Elastic constant C44 and volume per atom of crystals that contain tantalum

For each of 9 crystals that contain tantalum, the elastic constant C44 and volume per atom were calculated with LDA in GPAW 26.7.0 and entered in the table below.

| crystal | structure | C44 (GPa) | volume per atom (Å³) |
|---|---|---|---|
| TiTaNb2 | Heusler | 19.7 | 16.74 |
| TaNbRuW | F-43m | 105.8 | 15.46 |
| TaN | rock salt | 69.8 | 10.24 |
| TaMnAlIr | F-43m | 130.2 | 13.57 |
| Ta3InC | Pm-3m | 18.3 | 15.57 |
| TaPbNO2 | P4/mmm | 98.0 | 12.87 |
| CaTaNO2 | P4/mmm | 99.7 | 12.36 |
| TaW2Mo | F-43m | 116.1 | 15.62 |
| TaGaCu2 | Heusler | 58.8 | 13.32 |

TaMnAlIr shows the highest elastic constant C44 in the table (130.2 GPa), Ta3InC the lowest (18.3 GPa). Between volume per atom and elastic constant C44 the table reveals no consistent trend. The calculations cannot tell whether each of these crystals can be made, and a number of them are purely hypothetical.